We have now calculated the volume per atom, density and formation energy for 9 crystals that contain boron, using PBEsol in Quantum ESPRESSO, and the results are collected in the table. Unlike the other columns, the mean atomic mass comes straight from the formula rather than from the calculations.

```
crystal             volume per atom (Å³)  mean atomic mass (u)  density (g/cm³)  formation energy (eV/atom)
TaNbB2O8 (I-4m2)                     8.8                    35            6.631                      -2.753
Cr5SiB2 (I4/mcm)                     9.8                    39            6.543                      -0.434
FeCoB2 (Pmn2_1)                      7.6                    34            7.423                      -0.431
FeNiB2 (Pmc2_1)                      7.7                    34            7.376                      -0.398
Al2B4AsP5 (Pmm2)                    14.5                    27            3.117                      -0.221
GaBSbN (P3m1)                       15.0                    54            6.003                       0.054
B4C3 (R-3m)                          6.3                    11            2.997                       0.224
CuRuBC (Amm2)                        9.0                    47            8.685                       0.410
GaInB2As4 (P4/mmm)                  17.0                    63            6.163                       0.742
```

As a rough rule here, the larger the volume per atom, the higher the mean atomic mass. A case that breaks the pattern is Al2B4AsP5 next to TaNbB2O8. Its volume per atom is larger, 14.5 Å³ compared with 8.8 Å³, and still its mean atomic mass is lower, 27 u compared with 35 u.